### Calculated values: density and minimum direct gap of crystals that contain niobium

Each of the 8 crystals that contain niobium below is given with its density and minimum direct gap. These were calculated with PBE in VASP.

```
crystal                    density (g/cm³)  minimum direct gap (eV)
NbO2 (I4_1/a)                        5.821                      0.5
Ca2NbAlO6 (P4/mmm)                   4.164                      1.7
TaNbAg2O6 (P4/mmm)                   7.637                      1.7
NaSc2NbO6 (P4mm)                     3.775                      2.0
LiNbO3 (cubic perovskite)            3.974                      2.5
TaNbO5 (Pmc2_1)                      4.705                      2.7
Na6TaNbO16 (C2)                      3.535                      2.7
LiNbF6 (R-3)                         2.884                      5.3
```

The minimum direct gap ranges from 0.5 eV for NbO2 to 5.3 eV for LiNbF6. A larger minimum direct gap goes with a lower density in most cases here. An exception is TaNbO5. It has a larger minimum direct gap than NaSc2NbO6 (2.7 eV and 2.0 eV), yet a higher density (4.705 g/cm³ and 3.775 g/cm³). Whether every crystal here can be made is not shown by such calculations. Some exist only on paper.